**Calculated transverse speed of sound, Poisson's ratio and longitudinal speed of sound of crystals that contain titanium**

For 14 crystals that contain titanium, the transverse speed of sound, Poisson's ratio and longitudinal speed of sound given here were calculated with AM05, using SIESTA 5.4.2.

```
crystal                    transverse speed of sound (km/s)  Poisson's ratio  longitudinal speed of sound (km/s)
TiC (rock salt)                                       6.240             0.21                                10.3
TiSiO4 (Cmmm)                                         5.851             0.26                                10.3
TiN (rock salt)                                       6.073             0.22                                10.2
TiSiO4 (I-4m2)                                        4.892             0.31                                 9.3
TiSiO4 (F-43m)                                        3.700             0.40                                 8.9
SrTiO3 (cubic perovskite)                             4.852             0.23                                 8.2
TiO (Pm-3m)                                           3.473             0.38                                 7.9
TiSF2 (P4/mmm)                                        4.290             0.28                                 7.7
Mg2TiSiO6 (Cm)                                        4.290             0.27                                 7.6
Sr2TiSnO6 (Fm-3m)                                     4.271             0.24                                 7.3
BaTiO3 (R3m)                                          3.362             0.26                                 5.9
Ti2Ni (antifluorite)                                  1.211             0.47                                 5.2
TiSnO3 (P4mm)                                         2.660             0.27                                 4.7
TiHgN2 (P3m1)                                         1.941             0.40                                 4.7
```

The 4 crystals that contain silicon have a mean longitudinal speed of sound of 9.0 km/s, and the others one of 7.2 km/s. Where the longitudinal speed of sound is higher, the transverse speed of sound is mostly higher as well. Not every pair follows the pattern. For TiSiO4 (F-43m) and TiSF2, the longitudinal speeds of sound are 8.9 km/s and 7.7 km/s, so TiSiO4 (F-43m) has the higher longitudinal speed of sound, yet the transverse speeds of sound are 3.700 km/s and 4.290 km/s, and the transverse speed of sound of TiSiO4 (F-43m) is the lower one.